# Crystals of space group Pm-3m, volume per atom and density from calculation

Table contents: volume per atom and density of 12 crystals of space group Pm-3m, from r2SCAN calculations performed with VASP. The mean atomic mass column is obtained from composition alone, not from the calculations.

| crystal | volume per atom (Å³) | mean atomic mass (u) | density (g/cm³) |
|---|---|---|---|
| V | 14.34 | 50.9 | 5.9 |
| Pd | 17.12 | 106.4 | 10.3 |
| In | 28.17 | 114.8 | 6.8 |
| Sr | 56.12 | 87.6 | 2.6 |
| Rb | 102.68 | 85.5 | 1.4 |
| Na3TeH | 20.86 | 39.5 | 3.1 |
| ZnCd3Ni | 23.67 | 92.3 | 6.5 |
| Mg3SnO | 16.30 | 41.5 | 4.2 |
| Ca | 43.31 | 40.1 | 1.5 |
| Li3BrO | 12.31 | 23.3 | 3.1 |
| Bi | 34.66 | 209.0 | 10.0 |
| Ta | 20.54 | 180.9 | 14.6 |

The highest density is found for Ta, the lowest density for Rb. The data show a general trend of density rising with mean atomic mass.

Rb deviates from this trend: its mean atomic mass (85.5 u) exceeds that of Na3TeH (39.5 u), yet its density (1.4 g/cm³) is lower than that of Na3TeH (3.1 g/cm³). Rb is the less dense of the two even though its atoms are heavier. The reason is volume: its volume per atom is 102.68 Å³, compared with 20.86 Å³ for Na3TeH, and density equals mean atomic mass divided by volume per atom.